For 9 cobalt-doped crystals, we calculated maximum atomic spin moment, change in volume per atom and distance to the site's neighbours with PBE as implemented in Quantum ESPRESSO, and the results are collected below.

| crystal | crystal structure | defect | max. spin moment of an atom (μB) | change in volume (%) | mean distance to neighbours (Å) |
|---|---|---|---|---|---|
| KNiF3 | cubic perovskite | Co-doped, cell of 30 atoms | 2.43 | 0.545 | 2.03 |
| MnNi3 | Cu3Au type | Co-doped, cell of 32 atoms | 3.29 | -0.040 | 2.49 |
| Li2ZrMoO6 | R3 | Co-doped, cell of 40 atoms | 2.30 | -0.115 | 2.06 |
| YGa6InN8 | P-42m | Co-doped, cell of 32 atoms | 2.54 | -0.209 | 1.99 |
| Ti3NiO6 | R3 | Co-doped, cell of 40 atoms | 2.10 | -0.322 | 2.11 |
| MnIr | P4/mmm | Co-doped, cell of 32 atoms | 2.48 | -0.343 | 2.65 |
| FeRu2Si | Heusler | Co-doped, cell of 32 atoms | 3.00 | -0.666 | 2.52 |
| Pt | fcc | Co-doped, cell of 27 atoms | 2.25 | -0.813 | 2.76 |
| Ru4Si3Ge | R3 | Co-doped, cell of 32 atoms | 0.77 | -0.847 | 2.69 |

On the whole, a crystal with a larger change in volume per atom usually has a smaller distance to the site's neighbours. Look at Co-doped MnNi3 and Co-doped YGa6InN8 to see that the rule is not strict: Co-doped MnNi3 has a larger change in volume per atom (-0.040 % against -0.209 %), but a larger distance to the site's neighbours (2.49 Å against 1.99 Å). Of all entries, Co-doped Pt has the largest distance to the site's neighbours, at 2.76 Å, and Co-doped YGa6InN8 the smallest, at 1.99 Å.